**The Young's modulus and maximum zone-centre phonon frequency without LO shift of crystals of three elements**

The table below holds the Young's modulus and maximum zone-centre phonon frequency without LO shift of 12 crystals of three elements. All values were calculated with PET-OMat-S in UPET.

| crystal | structure | Young's modulus (GPa) | max. phonon at Γ, no LO shift (cm⁻¹) |
|---|---|---|---|
| TiTaN | Cmmm | 305 | 685.29 |
| Nb7MoN8 | P2/m | 233 | 564.48 |
| YGaN2 | P4/mmm | 257 | 529.88 |
| HfCrN2 | P4/mmm | 323 | 517.03 |
| TaMoN | P3m1 | 211 | 476.14 |
| MgNi4S6 | R-3 | 82 | 380.41 |
| Al4PdIr | P4/mmm | 146 | 363.86 |
| GdGa8Ru4 | I4/mmm | 150 | 267.72 |
| GaNiCu | P3m1 | 103 | 247.44 |
| MnFe2Pt5 | I4/mmm | 211 | 222.86 |
| Ca3Y3Sn2 | Pmmm | 61 | 217.28 |
| In7Au4Bi | Amm2 | 38 | 133.08 |

The maximum zone-centre phonon frequency without LO shift and the Young's modulus tend to increase together across the table. A counterexample is MgNi4S6, whose maximum zone-centre phonon frequency without LO shift of 380.41 cm⁻¹ is higher than the 222.86 cm⁻¹ of MnFe2Pt5, while its Young's modulus, 82 GPa, is lower than the 211 GPa found for MnFe2Pt5. A further exception is Nb7MoN8. Its maximum zone-centre phonon frequency without LO shift of 564.48 cm⁻¹ is higher than that of HfCrN2 (517.03 cm⁻¹), yet its Young's modulus of 233 GPa is lower than the 323 GPa of HfCrN2. Among the crystals, 5 contain nitrogen. Their mean maximum zone-centre phonon frequency without LO shift is 554.56 cm⁻¹, that of the others 261.81 cm⁻¹.